Calculations with PBEsol in VASP 6.6.1 gave the density of states near the Fermi level and change in volume per atom of the 13 gold-doped crystals that contain silicon in this table.

```
crystal     crystal structure                                                               defect  DOS within 0.4 eV of the Fermi level (states/eV per atom)  change in volume (%)
NiPtIr2Si4                 Pm                                           Au-doped, cell of 32 atoms                                                      0.241                  0.60
NiRuSi4                P4/mmm                                           Au-doped, cell of 24 atoms                                                      0.261                  2.05
PdPt3Si4                   Pm                                           Au-doped, cell of 32 atoms                                                      0.267                  0.74
CoSi2                fluorite                                           Au-doped, cell of 24 atoms                                                      0.274                  3.84
CoIrSi4                P4/mmm                                           Au-doped, cell of 24 atoms                                                      0.280                  1.73
PdSi                     Pnma                                           Au-doped, cell of 32 atoms                                                      0.286                  0.92
Co3NiSi4                   R3                                           Au-doped, cell of 32 atoms                                                      0.367                  2.67
ZrCuSi2                P4/nmm                                           Au-doped, cell of 32 atoms                                                      0.373                  1.32
PdPtSi                  I-4m2    Au-doped, +3% biaxial strain in the (001) plane, cell of 24 atoms                                                      0.379                  0.21
Pd2Si                  I4/mmm  Au-doped, +1.5% biaxial strain in the (001) plane, cell of 24 atoms                                                      0.441                  0.18
NiPd2PtSi2              P-4m2                                           Au-doped, cell of 24 atoms                                                      0.452                  0.94
HfNi2Si2               I4/mmm                                           Au-doped, cell of 25 atoms                                                      0.485                  2.52
ZrTi2PtSi4                 Pm                                           Au-doped, cell of 32 atoms                                                      0.584                  1.60
```

The density of states near the Fermi level ranges from 0.241 states/eV per atom for Au-doped NiPtIr2Si4 to 0.584 states/eV per atom for Au-doped ZrTi2PtSi4. Across this table, change in volume per atom and density of states near the Fermi level vary without a clear connection.